**Effective electron mass and volume per atom of crystals of 5 elements**

Unnamed-code calculations with r2SCAN give the effective electron mass and volume per atom listed here for 10 crystals of 5 elements. The mean atomic mass is not a calculated result. It follows from the formula.

\begin{tabular}{lrrrr}
\hline
crystal & structure & electron mass (mₑ) & volume per atom (Å³) & mean atomic mass (u) \\
\hline
SiGeSnPbO8 & Imm2 & 0.206 & 10.685 & 46.2 \\
Y2ScCu2AgO6 & C2 & 0.736 & 14.802 & 46.1 \\
Cu4SeC4S3N4 & R3m & 2.179 & 17.569 & 33.3 \\
Mg3Zn2HgSe2S4 & Cm & 0.213 & 23.200 & 57.5 \\
Ba3SrH6Se12N2 & P-6 & 0.490 & 24.003 & 61.7 \\
GaAg2BTe2Se2 & C2 & 0.122 & 24.644 & 88.7 \\
NaLiIn4Ag2S8 & C2 & 0.220 & 24.728 & 60.1 \\
Zn2CdHg3Se3S3 & P31m & 0.064 & 25.281 & 98.2 \\
Zn4Cd8Te4SeS7 & P1 & 0.136 & 26.558 & 82.3 \\
AlGaInSb2P & C222\_1 & 0.072 & 27.758 & 81.0 \\
\hline
\end{tabular}

The effective electron mass and the mean atomic mass tend to move in opposite directions: a larger effective electron mass mostly comes with a lower mean atomic mass. An exception: Ba3SrH6Se12N2 has a larger effective electron mass than SiGeSnPbO8 (0.490 mₑ against 0.206 mₑ), while its mean atomic mass is higher (61.7 u against 46.2 u). The largest effective electron mass belongs to Cu4SeC4S3N4 (2.179 mₑ), the smallest to Zn2CdHg3Se3S3 (0.064 mₑ).